## Calculated change in volume per atom and distance to the site's neighbours for chlorine-doped crystals that contain oxygen

The values in the following table, the change in volume per atom and distance to the site's neighbours of 19 chlorine-doped crystals that contain oxygen, were obtained from SevenNet-0 calculations in SevenNet.

| crystal | crystal structure | defect | change in volume (%) | mean distance to neighbours (Å) |
|---|---|---|---|---|
| RuO2 | P4_2/mnm | Cl-doped, cell of 24 atoms | 3.53 | 2.244 |
| ScTaO4 | I-4m2 | Cl-doped, cell of 30 atoms | 3.47 | 2.528 |
| MgZn3O4 | P3m1 | Cl-doped, cell of 32 atoms | 4.14 | 2.392 |
| LaCuSO | P4/nmm | Cl-doped, cell of 32 atoms | 2.44 | 3.163 |
| SnSiO4 | Cmmm | Cl-doped, +0.8% biaxial strain in the (001) plane, cell of 24 atoms | 8.50 | 2.121 |
| Mg2VO4 | spinel | Cl-doped, cell of 28 atoms | 4.09 | 2.395 |
| Cu4O3 | I4_1/amd | Cl-doped, cell of 28 atoms | 3.81 | 2.124 |
| Be3CuO4 | Amm2 | Cl-doped, cell of 32 atoms | 4.60 | 2.151 |
| ZnIn4CdO8 | F-43m | Cl-doped, cell of 28 atoms | 3.88 | 2.629 |
| ZnBe3O4 | Amm2 | Cl-doped, cell of 32 atoms | 4.28 | 2.084 |
| NbVIr2O8 | Pmmm | Cl-doped, cell of 24 atoms | 3.18 | 2.348 |
| Cs3TaO8 | I-42m | Cl-doped, cell of 24 atoms | 11.33 | 2.548 |
| YAgO2 | P6_3/mmc | Cl-doped, cell of 32 atoms | 1.99 | 2.681 |
| Nb2O5 | Pbam | Cl-doped, cell of 28 atoms | 2.13 | 2.327 |
| KO | P-62m | Cl-doped, cell of 36 atoms | 7.35 | 2.894 |
| Mg4Zn3O7 | C2/m | Cl-doped, cell of 42 atoms | 3.83 | 2.384 |
| Al4SnO8 | C2/m | Cl-doped, cell of 39 atoms | 3.22 | 2.439 |
| Ba3Zr2O7 | I4/mmm | Cl-doped, cell of 24 atoms | 5.46 | 2.773 |
| MgZnW2O8 | P2 | Cl-doped, cell of 24 atoms | 5.18 | 2.417 |

The distance to the site's neighbours ranges from 2.084 Å for Cl-doped ZnBe3O4 up to 3.163 Å for Cl-doped LaCuSO. Knowing the change in volume per atom of one of these crystals tells us little about its distance to the site's neighbours.